This table brings together 19 crystals that contain niobium and their volume per atom, density, density of states near the Fermi level and formation energy. The numbers come from PBEsol calculations run in VASP.

| crystal | structure | volume per atom (Å³) | density (g/cm³) | DOS within 0.2 eV of the Fermi level (states/eV per atom) | formation energy (eV/atom) |
|---|---|---|---|---|---|
| Ta4NbN5 | P-6m2 | 10.653 | 13.8 | 0.04 | -1.36 |
| HfTa2NbMo4 | P4/mmm | 16.596 | 12.7 | 0.90 | -0.12 |
| HfNbN2 | Pmmn | 10.856 | 11.4 | 0.30 | -1.65 |
| NbAg2Rh | P4/mmm | 16.047 | 10.6 | 1.01 | 0.17 |
| ZrTaNb2N4 | Pmm2 | 10.734 | 9.9 | 0.34 | -1.47 |
| TaNb2C3 | R32 | 11.335 | 9.8 | 0.80 | -0.22 |
| Zr2TaNbN4 | P-6m2 | 11.051 | 9.6 | 0.37 | -1.61 |
| TiNbPb2O6 | P4mm | 12.636 | 8.6 | 0.26 | -2.26 |
| ZrNbMo2N4 | Cmmm | 10.490 | 8.5 | 0.59 | -0.94 |
| Nb4CN3 | Pm-3m | 10.617 | 8.3 | 0.50 | -1.07 |
| NbGe | rock salt | 17.565 | 7.8 | 0.73 | -0.15 |
| Nb4BCO2 | P-3m1 | 11.466 | 7.7 | 0.34 | -1.25 |
| HfNbSn2O6 | Fm-3m | 13.382 | 7.5 | 0.43 | -2.25 |
| TiNbVN3 | Imm2 | 9.465 | 6.8 | 0.55 | -1.45 |
| NbSnO4 | Cmmm | 12.115 | 6.3 | 0.26 | -2.19 |
| NbCuP2 | R-3m | 14.641 | 6.2 | 0.38 | -0.22 |
| TaNbP8 | P4/mmm | 16.267 | 5.3 | 0.34 | -0.31 |
| ZrTi2NbSi4 | Pmmm | 15.331 | 5.3 | 0.56 | -0.55 |
| Zr2NbSiC4 | P3m1 | 14.059 | 5.2 | 0.38 | -0.02 |

As a rule of thumb, the density of states near the Fermi level tends to be higher where the formation energy is higher. There are exceptions. Not all crystals follow this pattern. The formation energy is higher for Ta4NbN5 (-1.36 eV/atom) than for HfNbSn2O6 (-2.25 eV/atom), whereas the density of states near the Fermi level of Ta4NbN5 (0.04 states/eV per atom) is lower than that of HfNbSn2O6 (0.43 states/eV per atom). TaNbP8 is a further exception. Its formation energy is higher than that of TiNbVN3 (-0.31 eV/atom against -1.45 eV/atom), yet its density of states near the Fermi level is lower than that of TiNbVN3 (0.34 states/eV per atom against 0.55 states/eV per atom). No crystal here goes above the formation energy of NbAg2Rh, which is 0.17 eV/atom, or below that of TiNbPb2O6, which is -2.26 eV/atom. On average, the formation energy is -1.99 eV/atom for the 4 crystals that contain oxygen and -0.73 eV/atom for the rest.